Crystals that contain lanthanum, volume per atom and density

The following 16 crystals that contain lanthanum are listed with their volume per atom and density, as calculated in SevenNet with SevenNet-l3i5.

```
crystal             volume per atom (Å³)  density (g/cm³)
La2ScGaO6 (C2/m)                   12.84            6.315
LaZn2B (P6_222)                    18.44            6.313
LaAlO3 (P3m1)                      13.78            5.154
NaLaHf2O6 (I-42m)                  13.50            7.563
La4BiSb (Cmmm)                     33.77            7.264
Sr2LaRuO6 (R-3)                    15.17            5.598
LaY5Ta2O14 (C2/m)                  13.75            6.420
La2ScRuO6 (P4/mmm)                 13.11            6.582
LaAu (Cmcm)                        28.14            9.911
LaGdO3 (P3m1)                      15.57            7.342
La3Al (Cu3Au type)                 30.80            5.979
La2ZnSnO6 (R-3)                    13.48            6.870
LaYSc2O6 (Pm)                      13.94            4.929
La6ZnInC2 (P4/mmm)                 28.68            6.007
NaLaTiSnO6 (P4mm)                  12.80            5.508
LaH2 (fluorite)                    15.07            5.176
```

The density of LaAu, 9.911 g/cm³, is the highest in the table. That of LaYSc2O6, 4.929 g/cm³, is the lowest. For these crystals, volume per atom and density are not related in any evident way. Mean atomic mass (u) over volume per atom (Å³) gives density. A factor of 1.6605 converts the result to g/cm³. For LaAu and La6ZnInC2, volume per atom is almost the same (28.14 Å³, 28.68 Å³), while density is clearly not (9.911 g/cm³, 6.007 g/cm³).